This table lists maximum shift of a host atom and defect formation energy for 8 point defects in crystals that contain germanium. All values were calculated with LDA in VASP 6.6.1.

| crystal | crystal structure | defect | max. shift of a host atom (Å) | defect formation energy (eV) |
|---|---|---|---|---|
| Si2Ge | P-3m1 | Si-on-Ge antisite, +1% biaxial strain in the (0001) plane, cell of 24 atoms | 0.04 | 0.08 |
| Ge2SeS | R3m | H interstitial, cell of 29 atoms | 0.41 | 1.14 |
| Co4Si3Ge | R3 | Co vacancy (next to 6 Co, 2 Ge and 5 Si), cell of 31 atoms | 0.11 | 1.40 |
| Si2GeSn | Pmm2 | Si vacancy (next to 2 Si and 2 Sn), +2% biaxial strain in the (001) plane, cell of 31 atoms | 0.49 | 2.26 |
| SiGeSn2 | P3m1 | Sn vacancy (next to 1 Ge and 3 Si), cell of 31 atoms | 0.48 | 2.73 |
| Si14GeSn | P-42m | Si vacancy (site 2 of 5), cell of 31 atoms | 0.51 | 2.92 |
| Si2GeN4 | Pm | N vacancy (site 1 of 8), cell of 27 atoms | 0.43 | 4.61 |
| Ge3N4 | I-43d | Ge interstitial, cell of 29 atoms | 1.13 | 7.21 |

A higher defect formation energy tends to go with a larger maximum shift of a host atom. The N vacancy in Si2GeN4 and the Si vacancy in Si2GeSn run against this tendency. The defect formation energy of the N vacancy in Si2GeN4 is higher, at 4.61 eV against 2.26 eV. Yet its maximum shift of a host atom is smaller, at 0.43 Å against 0.49 Å. The defect formation energy ranges from 0.08 eV for the Si-on-Ge antisite in Si2Ge to 7.21 eV for the Ge interstitial in Ge3N4. The defects carry no charge. Atoms added or removed are taken from or given to the pure elements.